## Calculated effective hole mass, effective electron mass and band gap of crystals of three elements

Calculations with PBEsol in FLEUR MaX-R8.1 supply the effective hole mass, effective electron mass and band gap of 14 crystals of three elements, and these values make up the table below. Before these calculations, the structures were relaxed with a different method, HSE06. The mean atomic mass requires no calculation of the kind described above, since it is fixed by the formula.

```
crystal         structure  hole mass (mₑ)  electron mass (mₑ)  band gap (eV)  mean atomic mass (u)
CaPb3F8             Pm-3m           2.484                2.28            4.5                    68
Ca3PbF8             Pm-3m           2.185                1.08            5.0                    40
AlCuO2               R-3m           2.145                0.69            1.9                    31
VAuO3                 R-3           1.568                2.02            0.4                    59
LiScO2               R-3m           1.135                0.56            3.8                    21
TiNiGe       half-Heusler           0.872                0.91            0.7                    60
SrCaO2              P-3m1           0.790                0.74            3.0                    40
SrPbO2              P-3m1           0.782                0.52            0.9                    82
LuGaO3   cubic perovskite           0.778                0.47            3.0                    59
YGaO3    cubic perovskite           0.776                0.48            2.7                    41
YBiO3                P3m1           0.629                0.52            2.6                    69
GaBN2               P-4m2           0.530                0.46            3.0                    27
Zn2SeS              P-4m2           0.285                0.12            1.4                    60
MgZn2P2             P-3m1           0.263                0.20            0.4                    43
```

In most cases, the crystals whose effective hole mass is larger are also those whose effective electron mass is larger. One exception is AlCuO2. Its effective hole mass of 2.145 mₑ exceeds the 0.872 mₑ of TiNiGe, while its effective electron mass, at 0.69 mₑ, is smaller than that of TiNiGe, at 0.91 mₑ.

The tendency also fails for LiScO2 compared with SrCaO2. The effective hole mass of LiScO2 is larger, 1.135 mₑ as opposed to 0.790 mₑ, yet LiScO2 has the smaller effective electron mass, 0.56 mₑ as against 0.74 mₑ. Among these crystals, CaPb3F8 has the largest effective electron mass and Zn2SeS the smallest.